**Calculated minimum direct gap, Poisson's ratio, elastic constant C44 and volume per atom for crystals that contain gold**

The table lists the minimum direct gap, Poisson's ratio, elastic constant C44 and volume per atom of 6 crystals that contain gold, calculated with r2SCAN in GPAW.

```
crystal     structure  minimum direct gap (eV)  Poisson's ratio  C44 (GPa)  volume per atom (Å³)
CsAu        CsCl type                     1.84             0.26        9.6                 39.33
NbAu3Te3Se        R3m                     1.44             0.27       19.0                 30.24
AlAuTe2         I-42d                     0.76             0.33       27.9                 30.00
RbAu        CsCl type                     1.88             0.26       10.9                 34.47
Au2Se           Pn-3m                     2.01             0.48        2.7                 28.57
AlCd2AuTe4      I-42m                     0.90             0.34       22.8                 32.39
```

Volume per atom and Poisson's ratio mostly run opposite: a larger volume per atom usually comes with a lower Poisson's ratio. Compare AlCd2AuTe4 and NbAu3Te3Se: the volume per atom of AlCd2AuTe4 is larger (32.39 Å³ against 30.24 Å³), but its Poisson's ratio is higher (0.34 against 0.27).